Below are 12 crystals with the fluorite structure. Their lattice parameter a and minimum optical phonon frequency were computed at the PBE level with VASP.

```
crystal,a (Å),min. optical phonon at Γ (cm⁻¹)
LiGa2,5.99,105.67
PbF2,5.99,98.52
CdF2,5.49,200.76
SnO2,5.15,292.53
ZrH2,4.81,1036.62
ZrS2,6.26,137.16
HfH2,4.72,1064.27
NiCu2,5.49,175.84
TiH2,4.42,1108.36
SrF2,5.86,198.88
NbH2,4.56,1071.34
CaCl2,6.75,141.55
```

- A tendency appears when we sort by the minimum optical phonon frequency. As the minimum optical phonon frequency becomes higher, the lattice parameter a mostly becomes smaller.
- CaCl2 and PbF2 run against this tendency. Although CaCl2 has the higher minimum optical phonon frequency (141.55 cm⁻¹, compared with 98.52 cm⁻¹ for PbF2), its lattice parameter a of 6.75 Å is larger than the 5.99 Å of PbF2.
- The highest minimum optical phonon frequency in the table belongs to TiH2, at 1108.36 cm⁻¹. The lowest belongs to PbF2, at 98.52 cm⁻¹.